Calculated distance to the site's neighbours and change in volume per atom for point defects in crystals that contain hafnium

Below are the distance to the site's neighbours and change in volume per atom of 15 point defects in crystals that contain hafnium. All values were calculated with PBE+D3(BJ) in GPAW 26.7.0.

```
crystal      crystal structure                                                               defect  mean distance to neighbours (Å)  change in volume (%)
ZrHf2Se6                 P-3m1                                                              16.7% P                           2.6026                 -4.08
Hf4Te3Se5                   Cm                                                                20% P                           2.5663                 -3.76
ZrHf3SeS7                   Cm                                            V-doped, cell of 24 atoms                           2.4300                 -2.97
Zr2HfSe6                 P-3m1                                                               25% Nb                           2.6392                 -2.47
ZrHfTe2Se2                P3m1                                           Ta-doped, cell of 24 atoms                           2.7186                 -2.01
ZrHf2Te2Se4               C2/m                                                               25% Sb                           2.9095                 -0.93
HfWS4                    P-6m2                                                              6.25% P                           2.5676                 -0.71
HfTeS                     P3m1                                           Sb-doped, cell of 27 atoms                           2.9360                 -0.65
HfSnS4                    P2/m  Nb-doped, +1.5% biaxial strain in the (100) plane, cell of 24 atoms                           2.4872                 -0.48
ZrHfNbS6                    Cm                                                              16.7% P                           2.5213                 -0.37
Hf3TeSe3S2                P3m1                                           Sb-doped, cell of 36 atoms                           2.8795                  0.43
ZrHfS4                    P2/m                                           Sb-doped, cell of 24 atoms                           2.5958                  0.90
Hf5Se4S6                  P3m1                                           Bi-doped, cell of 45 atoms                           2.7285                  1.00
Zr2HfS6                   C2/m                                                               25% Sb                           2.5913                  1.47
HfS3                    P2_1/m                     16.7% I, +1.5% biaxial strain in the (001) plane                           2.5628                  2.40
```

For these crystals, knowing the distance to the site's neighbours says little about the change in volume per atom. The distance to the site's neighbours is almost equal for Ta-doped ZrHfTe2Se2 and Bi-doped Hf5Se4S6, at 2.7186 Å and 2.7285 Å, while the change in volume per atom differs clearly, at -2.01 % and 1.00 %.

HfS3 with 16.7% I has the largest change in volume per atom in the table, 2.40 %, and ZrHf2Se6 with 16.7% P has the smallest, -4.08 %. On average, the change in volume per atom is 0.10 % for the 10 crystals that contain sulfur and -2.65 % for the rest.